# Vanadium-doped crystals: substitution energy and distance to the site's neighbours

The table lists the substitution energy and distance to the site's neighbours of 15 vanadium-doped crystals. All values were calculated with PBE+D3(BJ) in GPAW 26.7.0.

<table>
<tr><th>crystal</th><th>crystal structure</th><th>defect</th><th>substitution energy (eV)</th><th>mean distance to neighbours (Å)</th></tr>
<tr><td>NbWTe2Se2</td><td>P3m1</td><td>V-doped, cell of 24 atoms</td><td>−0.43</td><td>2.596</td></tr>
<tr><td>WTeSe</td><td>P3m1</td><td>V-doped, cell of 36 atoms</td><td>−0.40</td><td>2.507</td></tr>
<tr><td>WS2</td><td>P6_3/mmc</td><td>V-doped, +4.5% biaxial strain in the (0001) plane, cell of 24 atoms</td><td>−0.23</td><td>2.395</td></tr>
<tr><td>WSeS</td><td>P-6m2</td><td>V-doped, cell of 24 atoms</td><td>−0.22</td><td>2.372</td></tr>
<tr><td>NbWSe4</td><td>P-6m2</td><td>V-doped, cell of 24 atoms</td><td>−0.20</td><td>2.502</td></tr>
<tr><td>W4Se3S5</td><td>P3m1</td><td>V-doped, cell of 36 atoms</td><td>−0.17</td><td>2.415</td></tr>
<tr><td>WMoSe2S2</td><td>P-6m2</td><td>V-doped, cell of 24 atoms</td><td>−0.16</td><td>2.474</td></tr>
<tr><td>Mo2SeS3</td><td>R3m</td><td>V-doped, cell of 24 atoms</td><td>−0.04</td><td>2.356</td></tr>
<tr><td>WMoS4</td><td>R3m</td><td>V-doped, cell of 24 atoms</td><td>0.05</td><td>2.348</td></tr>
<tr><td>MoTeS</td><td>Cm</td><td>V-doped, cell of 27 atoms</td><td>0.11</td><td>2.603</td></tr>
<tr><td>WMoSe4</td><td>P-6m2</td><td>V-doped, −1.2% biaxial strain in the (0001) plane, cell of 24 atoms</td><td>0.15</td><td>2.471</td></tr>
<tr><td>TaMoS4</td><td>P-6m2</td><td>V-doped, −1.2% biaxial strain in the (0001) plane, cell of 24 atoms</td><td>0.23</td><td>2.359</td></tr>
<tr><td>TaWSeS3</td><td>P3m1</td><td>V-doped, cell of 24 atoms</td><td>0.31</td><td>2.447</td></tr>
<tr><td>ZrCl3</td><td>P6_3/mcm</td><td>V-doped, cell of 24 atoms</td><td>1.44</td><td>2.456</td></tr>
<tr><td>TiAsCl</td><td>P3m1</td><td>V-doped, −1% biaxial strain in the (0001) plane, cell of 27 atoms</td><td>1.44</td><td>2.478</td></tr>
</table>

The distance to the site's neighbours of V-doped MoTeS is the largest in this set, at 2.603 Å. At the other end, V-doped WMoS4 has a distance to the site's neighbours of 2.348 Å. Within this set, the substitution energy does not follow the distance to the site's neighbours in any evident way.

The defect energies refer to neutral defects. Atoms are taken from or given to the pure elements.